The table that follows gives calculated values of net spin moment per atom and volume per atom for 11 crystals of space group Cmcm that contain germanium. All calculations were run in VASP with PBE+U.

| crystal | net moment per atom (μB) | volume per atom (Å³) |
|---|---|---|
| Gd3AlFe2Ge2 | 2.4 | 20.63 |
| LiNiGeO4 | 0.3 | 10.48 |
| EuRu2GeC | 1.4 | 16.60 |
| GdFe6SiGe5 | 0.3 | 14.06 |
| EuGa2Ge4 | 1.0 | 22.94 |
| SrCrGe2O7 | 0.2 | 14.42 |
| EuFe4Co2Ge6 | 0.1 | 14.09 |
| GdCo6Ge6 | 0.6 | 13.70 |
| BaMn2Ge2O7 | 0.0 | 16.58 |
| GdY2Ge4 | 0.0 | 22.60 |
| SrNi2Ge2O7 | 0.0 | 14.69 |

Consider EuRu2GeC and BaMn2Ge2O7. Their volume per atom is practically the same, 16.60 Å³ against 16.58 Å³, but their net spin moment per atom is not, at 1.4 μB against 0.0 μB. In this set, knowing the volume per atom of a crystal says little about its net spin moment per atom. The 4 crystals that contain oxygen have a mean net spin moment per atom of 0.1 μB, compared with 0.8 μB for the rest.

Some of the crystals considered here exist only on paper. The calculations say nothing about whether each can be made.